This table holds calculated maximum zone-centre phonon frequency without LO shift, minimum direct gap and formation energy of 14 crystals that contain silicon. Method: PBE, program: GPAW 26.7.0.

| crystal | max. phonon at Γ, no LO shift (cm⁻¹) | minimum direct gap (eV) | formation energy (eV/atom) |
|---|---|---|---|
| TiSiO4 (I4_1md) | 849 | 1.607 | -2.69 |
| SnSiO4 (C222_1) | 1027 | 2.988 | -2.00 |
| FeSi (P2_13) | 466 | 0.168 | -0.48 |
| HfNiSi (half-Heusler) | 297 | 1.181 | -0.79 |
| CsRbSiF6 (F-43m) | 691 | 6.864 | -3.11 |
| SiSnP2 (P3m1) | 506 | 1.307 | -0.05 |
| Si5Ge (P31m) | 488 | 0.743 | 0.02 |
| SiSe2 (I-42d) | 432 | 2.495 | -0.42 |
| Si3Ge5 (P-43m) | 393 | 0.559 | 0.03 |
| OsSi (P2_13) | 469 | 0.553 | -0.33 |
| MgSiO3 (R3c) | 807 | 5.020 | -2.54 |
| SiC7 (P-43m) | 1216 | 2.878 | 0.43 |
| Si7Ge3 (R3m) | 489 | 0.853 | 0.02 |
| TiSi2O6 (C222) | 1128 | 4.164 | -2.78 |

- The maximum zone-centre phonon frequency without LO shift is highest for SiC7, at 1216 cm⁻¹, and lowest for HfNiSi, at 297 cm⁻¹.
- Crystals with a higher maximum zone-centre phonon frequency without LO shift mostly have a larger minimum direct gap as well.
- An exception: OsSi has a higher maximum zone-centre phonon frequency without LO shift than HfNiSi (469 cm⁻¹ against 297 cm⁻¹), while its minimum direct gap is smaller (0.553 eV against 1.181 eV).
- The 4 crystals that contain oxygen have a mean maximum zone-centre phonon frequency without LO shift of 953 cm⁻¹, the others one of 545 cm⁻¹.